### Table of density of states at the Fermi level and mean nearest-neighbour distance for a set of crystals of three elements

Calculations with LDA in VASP 6.6.1 have now been completed for 9 crystals of three elements, and the table presents the resulting density of states at the Fermi level and mean nearest-neighbour distance.

| crystal | structure | DOS at the Fermi level (states/eV per atom) | mean nearest-neighbour distance (Å) |
|---|---|---|---|
| ZnPb2H6 | I4/mmm | 0.15 | 2.017 |
| HgPb2H6 | I4/mmm | 0.21 | 2.090 |
| InCuSe | Cmme | 0.25 | 2.413 |
| Ga2NiRu | P4/mmm | 0.35 | 2.515 |
| CsCu4Se3 | P4/mmm | 0.37 | 2.534 |
| Ga2PtRu | P4/mmm | 0.26 | 2.586 |
| ZrTiGe2 | P-6m2 | 0.92 | 2.733 |
| CsAu4Se3 | P4/mmm | 0.38 | 2.737 |
| CsAg4Se3 | P4/mmm | 0.38 | 2.738 |

In general, the higher the density of states at the Fermi level, the larger the mean nearest-neighbour distance, with some exceptions. ZrTiGe2 and CsAg4Se3 form an exception: the higher density of states at the Fermi level belongs to ZrTiGe2 (0.92 states/eV per atom, compared with 0.38 states/eV per atom), whereas its mean nearest-neighbour distance (2.733 Å) is smaller than that of CsAg4Se3 (2.738 Å). Of the crystals in the table, ZrTiGe2 has the highest density of states at the Fermi level, at 0.92 states/eV per atom, and ZnPb2H6 the lowest, at 0.15 states/eV per atom.